Lattice parameter a, effective electron mass and band gap for crystals of space group P3_121

Below are the lattice parameter a, effective electron mass and band gap of 10 crystals of space group P3_121, each obtained from a PBEsol calculation in VASP.

```
crystal  a (Å)  electron mass (mₑ)  band gap (eV)
Se       4.027                0.08          0.359
InNO4    4.352                0.32          1.661
InSbO4   5.228                0.32          1.680
Ga2O3    5.179                0.29          1.681
S        4.436                1.46          1.963
InPO4    4.981                0.49          3.149
Al2O3    5.066                0.40          3.558
ZrO2     6.197                0.64          4.696
BeH2     4.093                0.58          5.016
B2O3     4.351                1.62          6.337
```

Where the band gap is larger, the effective electron mass is usually larger too. Al2O3 runs against this: its band gap is larger than that of S (3.558 eV against 1.963 eV), yet its effective electron mass is smaller (0.40 mₑ against 1.46 mₑ). Of all entries, B2O3 shows the largest effective electron mass (1.62 mₑ) and Se the smallest effective electron mass (0.08 mₑ). Down the group, in the series B2O3 1.62 mₑ, Al2O3 0.40 mₑ, Ga2O3 0.29 mₑ, the effective electron mass decreases step by step.